We calculated lattice parameter c and volume per atom for 9 crystals of space group F222 with LDA in GPAW, and the results are collected in the table below. The average atomic mass needs no calculation of this kind, since the formula fixes it.

<table>
<tr><th>crystal</th><th>mean atomic mass (u)</th><th>c (Å)</th><th>volume per atom (Å³)</th></tr>
<tr><td>TiTaSi2Ge2</td><td>72</td><td>8.6697</td><td>14.53</td></tr>
<tr><td>NbMoSi2Ge2</td><td>65</td><td>8.6431</td><td>14.40</td></tr>
<tr><td>Al3Cd5</td><td>80</td><td>11.4527</td><td>18.75</td></tr>
<tr><td>HfTaSi4</td><td>79</td><td>8.6613</td><td>14.72</td></tr>
<tr><td>TiVSi4</td><td>35</td><td>8.3508</td><td>12.87</td></tr>
<tr><td>Zn5Al3</td><td>51</td><td>11.0821</td><td>14.48</td></tr>
<tr><td>ZrTaSi4</td><td>64</td><td>8.6915</td><td>14.90</td></tr>
<tr><td>TiTaSi4</td><td>57</td><td>8.5094</td><td>13.83</td></tr>
<tr><td>TiNbSi4</td><td>42</td><td>8.5332</td><td>13.86</td></tr>
</table>

The lattice parameter c is largest for Al3Cd5, at 11.4527 Å, and smallest for TiVSi4, at 8.3508 Å. In most cases a larger volume per atom goes along with a larger lattice parameter c. The trend breaks for HfTaSi4 and Zn5Al3. With 14.72 Å³ against 14.48 Å³, the volume per atom of HfTaSi4 is larger, while its lattice parameter c of 8.6613 Å is smaller than the 11.0821 Å of Zn5Al3.